# Summary of computed ionisation energy, band gap and electron affinity for films that contain chlorine

For 16 films that contain chlorine, the ionisation energy, band gap and electron affinity were calculated with LDA using VASP. The results are given in the table below.

```json
[
  {"crystal": "CaMoS2Cl(100)", "crystal structure": "I-4m2", "film": "7.6 Å", "ionisation energy (eV)": 5.3, "band gap (eV)": 0.2, "electron affinity (eV)": 5.055},
  {"crystal": "Ba2PCl(11-20)", "crystal structure": "R-3m", "film": "6.8 Å", "ionisation energy (eV)": 3.1, "band gap (eV)": 0.4, "electron affinity (eV)": 2.725},
  {"crystal": "Zn3Hg3Cl2F10(100)", "crystal structure": "–", "film": "10 Å, Cl at the surface", "ionisation energy (eV)": 7.0, "band gap (eV)": 0.4, "electron affinity (eV)": 6.572},
  {"crystal": "CsAg2Cl3(110)", "crystal structure": "–", "film": "8 Å, Ag at the surface", "ionisation energy (eV)": 7.2, "band gap (eV)": 0.5, "electron affinity (eV)": 6.720},
  {"crystal": "Si3Cl(0001)", "crystal structure": "–", "film": "10 Å, H-capped, Cl at the surface", "ionisation energy (eV)": 5.6, "band gap (eV)": 0.6, "electron affinity (eV)": 5.046},
  {"crystal": "Cs2TiIBrCl4(100)", "crystal structure": "I4mm", "film": "7.4 Å", "ionisation energy (eV)": 6.5, "band gap (eV)": 1.5, "electron affinity (eV)": 4.944},
  {"crystal": "InCl(001)", "crystal structure": "–", "film": "9 Å, In at the surface", "ionisation energy (eV)": 5.2, "band gap (eV)": 1.5, "electron affinity (eV)": 3.690},
  {"crystal": "CsICl2(11-20)", "crystal structure": "R-3m", "film": "12.0 Å", "ionisation energy (eV)": 5.9, "band gap (eV)": 2.1, "electron affinity (eV)": 3.816},
  {"crystal": "CsTl2Cl3(110)", "crystal structure": "–", "film": "8 Å, Tl at the surface", "ionisation energy (eV)": 6.3, "band gap (eV)": 2.2, "electron affinity (eV)": 4.154},
  {"crystal": "Cs2ICl(10-10)", "crystal structure": "R-3m", "film": "10.1 Å", "ionisation energy (eV)": 5.0, "band gap (eV)": 3.1, "electron affinity (eV)": 1.921},
  {"crystal": "Li3ICl2(100)", "crystal structure": "I4/mmm", "film": "7.8 Å", "ionisation energy (eV)": 5.3, "band gap (eV)": 3.1, "electron affinity (eV)": 2.153},
  {"crystal": "Li2LuCl5(100)", "crystal structure": "I4/m", "film": "12.1 Å", "ionisation energy (eV)": 7.5, "band gap (eV)": 3.2, "electron affinity (eV)": 4.230},
  {"crystal": "K2BrCl(10-10)", "crystal structure": "R-3m", "film": "5.1 Å", "ionisation energy (eV)": 5.7, "band gap (eV)": 3.8, "electron affinity (eV)": 1.893},
  {"crystal": "CsRb2Cl3(110)", "crystal structure": "–", "film": "8 Å, Rb at the surface", "ionisation energy (eV)": 5.8, "band gap (eV)": 4.2, "electron affinity (eV)": 1.681},
  {"crystal": "YClO(101)", "crystal structure": "P4/nmm", "film": "6.6 Å", "ionisation energy (eV)": 6.7, "band gap (eV)": 4.3, "electron affinity (eV)": 2.404},
  {"crystal": "CsCl(110)", "crystal structure": "CsCl type", "film": "8.4 Å", "ionisation energy (eV)": 5.6, "band gap (eV)": 4.4, "electron affinity (eV)": 1.225}
]
```

The largest band gap in the set belonged to CsCl(110), at 4.4 eV, while CaMoS2Cl(100) had the smallest band gap, at 0.2 eV. The electron affinity tended to be smaller where the band gap was larger, with some exceptions. The trend was broken by Cs2TiIBrCl4(100) and Ba2PCl(11-20): although the band gap was larger for Cs2TiIBrCl4(100) (1.5 eV) than for Ba2PCl(11-20) (0.4 eV), the electron affinity of Cs2TiIBrCl4(100) was larger, at 4.944 eV against 2.725 eV.